Density of states near the Fermi level and distance to the site's neighbours of point defects in crystals that contain zinc: calculated values

Calculated values of the density of states near the Fermi level and distance to the site's neighbours are reported here for 11 point defects in crystals that contain zinc. All calculations were carried out in VASP 6.6.1 at the PBEsol level.

| crystal | crystal structure | defect | DOS within 0.4 eV of the Fermi level (states/eV per atom) | mean distance to neighbours (Å) |
|---|---|---|---|---|
| ZnAlPt6 | P4/mmm | Ge-doped, cell of 32 atoms | 0.664 | 2.7531 |
| ScZn3 | P6_3/mmc | 16.7% Hf | 0.467 | 2.8407 |
| Zn4Ni3Cu | I4/mmm | 16.7% Ag, +1.6% biaxial strain in the (001) plane | 0.411 | 2.6336 |
| Y2Zn17 | R-3m | 2.94% Ni | 0.297 | 2.7630 |
| MgZn2 | P6_3/mmc | Au-doped, cell of 36 atoms | 0.256 | 3.0078 |
| ZrZn4As2P2 | P4/mmm | 12.5% Te | 0.193 | 2.9055 |
| ZnAl2Ga2Pt | R3m | 25% Cd | 0.343 | 2.6543 |
| Zn3Ag3Sn2 | Pm | 8.33% Al, −0.5% biaxial strain in the (010) plane | 0.301 | 2.8529 |
| Zn3Pt3Ge2 | Pm | 16.7% Mg | 0.318 | 2.6974 |
| ZnCuSe2 | R3m | 25% P | 0.528 | 2.3033 |
| Zn3Ni3Ge2 | Pmm2 | 25% Si | 0.407 | 2.5685 |

The density of states near the Fermi level ranges from 0.193 states/eV per atom for ZrZn4As2P2 with 12.5% Te to 0.664 states/eV per atom for Ge-doped ZnAlPt6. Crystals with a larger distance to the site's neighbours tend to have a lower density of states near the Fermi level. One exception is given by Ge-doped ZnAlPt6, whose distance to the site's neighbours (2.7531 Å) is larger than that of Zn3Ni3Ge2 with 25% Si (2.5685 Å) while its density of states near the Fermi level (0.664 states/eV per atom) is higher than that of Zn3Ni3Ge2 with 25% Si (0.407 states/eV per atom). A clear difference in density of states near the Fermi level is found between Ge-doped ZnAlPt6 (0.664 states/eV per atom) and Y2Zn17 with 2.94% Ni (0.297 states/eV per atom), despite a nearly identical distance to the site's neighbours of 2.7531 Å and 2.7630 Å.